Band gaps of crystals of space group Pmn2_1

For 10 crystals of space group Pmn2_1, the band gaps were calculated with GLLB-SC in GPAW and are given in the table. Structures had been relaxed with r2SCAN before these calculations. No calculation lies behind the mean atomic mass. The formula fixes it.

| crystal | mean atomic mass (u) | band gap (eV) |
|---|---|---|
| GaInSeS | 73.9 | 2.50 |
| Cd3WN4 | 72.1 | 2.23 |
| CdAg2GeS4 | 66.1 | 1.71 |
| Cd2SeS | 84.0 | 1.68 |
| ZnCdTe2 | 108.2 | 1.50 |
| CdHgS2 | 94.3 | 1.07 |
| Cd2TeS | 96.1 | 1.03 |
| Cd2TeSe | 107.8 | 0.98 |
| In2AsP | 83.9 | 0.60 |
| Si3Sn | 50.7 | 0.52 |

No clear link between mean atomic mass and band gap appears here. The largest band gap in the table belongs to GaInSeS (2.50 eV), the smallest to Si3Sn (0.52 eV). Cd2SeS (mean atomic mass 84.0 u) and In2AsP (mean atomic mass 83.9 u) are close in mean atomic mass but differ clearly in band gap, 1.68 eV against 0.60 eV.